### Net spin moment per atom and band gap on the k-point mesh for crystals of four elements

This table holds calculated net spin moment per atom and band gap on the k-point mesh for 13 crystals of four elements. The calculations used PBE+U as implemented in VASP 6.6.1. A gap below 0.1 eV counts as zero.

| crystal | structure | net moment per atom (μB) | gap on the k-point mesh (eV) |
|---|---|---|---|
| Nb2CdNi2O9 | Cmc2_1 | 0.143 | 0.0 |
| Sc2FeNiO6 | P2_1/c | 0.000 | 0.5 |
| Ca6VCo3O12 | C2 | 0.091 | 1.3 |
| SrMn2Bi2O8 | R-3 | 0.000 | 0.8 |
| V3MnP4O16 | Pm | 0.417 | 0.5 |
| VCo2P2O9 | I4cm | 0.357 | 2.5 |
| Mn2Ag2TeO6 | C2/m | 0.000 | 0.7 |
| V2Cr2O3F9 | C2 | 0.437 | 0.8 |
| CoRhPb3O6 | C2/c | 0.218 | 0.0 |
| NaGd4MnO8 | Cmmm | 2.286 | 1.6 |
| Rb4MgFe3F12 | C222 | 0.600 | 3.4 |
| Gd2Fe5B2C2 | C2/m | 0.581 | 0.0 |
| Na3Gd3IrAs4 | P6_3mc | 1.991 | 0.0 |

The mean net spin moment per atom is 1.619 μB among the 3 crystals that contain gadolinium and 0.226 μB among the others. The band gap on the k-point mesh and the net spin moment per atom show no consistent connection here.